The table below lists the mean nearest-neighbour distance, bulk modulus, Debye temperature and shear modulus of 14 crystals of two elements, all calculated with MACE-MPA-0 in MACE.

| crystal | mean nearest-neighbour distance (Å) | bulk modulus (GPa) | elastic Debye temperature (K) | shear modulus (GPa) |
|---|---|---|---|---|
| MgPb3 (Cu3Au type) | 3.46 | 40.14 | 114 | 9.95 |
| Bi5Sb3 (R3m) | 3.03 | 32.17 | 116 | 10.78 |
| LiI (rock salt) | 3.03 | 19.40 | 190 | 12.13 |
| Mn3Ga4 (Immm) | 2.54 | 82.84 | 318 | 39.69 |
| ZnO (wurtzite) | 2.00 | 131.24 | 393 | 40.12 |
| InPd5 (P-62m) | 2.83 | 142.38 | 263 | 43.47 |
| VCu3 (Pmmn) | 2.57 | 129.08 | 365 | 51.59 |
| CoCu3 (Cmcm) | 2.47 | 137.21 | 364 | 54.22 |
| CuIr (P4/mmm) | 2.66 | 217.25 | 287 | 65.58 |
| Ni7Cu (Fm-3m) | 2.50 | 199.62 | 472 | 89.13 |
| NiRh2 (Immm) | 2.62 | 245.11 | 441 | 108.42 |
| Cr3Mo (Fm-3m) | 2.56 | 258.07 | 526 | 110.88 |
| NbN (WC type) | 2.23 | 408.14 | 701 | 177.48 |
| PtRu5 (P-3m1) | 2.67 | 305.20 | 503 | 184.91 |

Crystals with a larger mean nearest-neighbour distance mostly have a lower Debye temperature, although this is a tendency rather than a strict rule. Compare PtRu5 with Mn3Ga4. Although PtRu5 has the larger mean nearest-neighbour distance of the two (2.67 Å against 2.54 Å), its Debye temperature of 503 K is higher than the 318 K of Mn3Ga4. The mean nearest-neighbour distance ranges from 2.00 Å for ZnO to 3.46 Å for MgPb3.